# Computed electron affinity and minimum direct gap across films that contain scandium

We report the electron affinity and minimum direct gap of 7 films that contain scandium, calculated at the HSE06 level with VASP 6.6.1. Crystal structures were relaxed beforehand with r2SCAN.

```json
[
  {"crystal": "ScTaO4(010)", "crystal structure": "P-1", "film": "15.3 Å", "electron affinity (eV)": 1.18, "minimum direct gap (eV)": 3.391},
  {"crystal": "ScInN2(110)", "crystal structure": "P4/mmm", "film": "9.1 Å", "electron affinity (eV)": 3.39, "minimum direct gap (eV)": 1.494},
  {"crystal": "ScGaN2(11-20)", "crystal structure": "P3m1", "film": "5.0 Å", "electron affinity (eV)": 2.46, "minimum direct gap (eV)": 2.624},
  {"crystal": "ScAlN2(110)", "crystal structure": "P4/mmm", "film": "6.4 Å", "electron affinity (eV)": 1.92, "minimum direct gap (eV)": 2.283},
  {"crystal": "Sc5GaN6(010)", "crystal structure": "C2/m", "film": "14.1 Å", "electron affinity (eV)": 2.26, "minimum direct gap (eV)": 1.701},
  {"crystal": "Sc2GeTe3Se(010)", "crystal structure": "Imm2", "film": "5.8 Å", "electron affinity (eV)": 3.83, "minimum direct gap (eV)": 1.735},
  {"crystal": "ScOF(010)", "crystal structure": "P2_1/c", "film": "7.7 Å", "electron affinity (eV)": 1.18, "minimum direct gap (eV)": 3.543}
]
```

Among all entries, ScOF(010) has the largest minimum direct gap at 3.543 eV, while ScInN2(110) has the smallest at 1.494 eV. In general, electron affinity falls as minimum direct gap rises in this set. This does not hold for ScGaN2(11-20) and ScAlN2(110): ScGaN2(11-20) has the larger minimum direct gap (2.624 eV against 2.283 eV), but its electron affinity is larger (2.46 eV against 1.92 eV). Nearly the same minimum direct gap (1.701 eV, 1.735 eV) does not imply similar electron affinity, as Sc5GaN6(010) (2.26 eV) and Sc2GeTe3Se(010) (3.83 eV) show.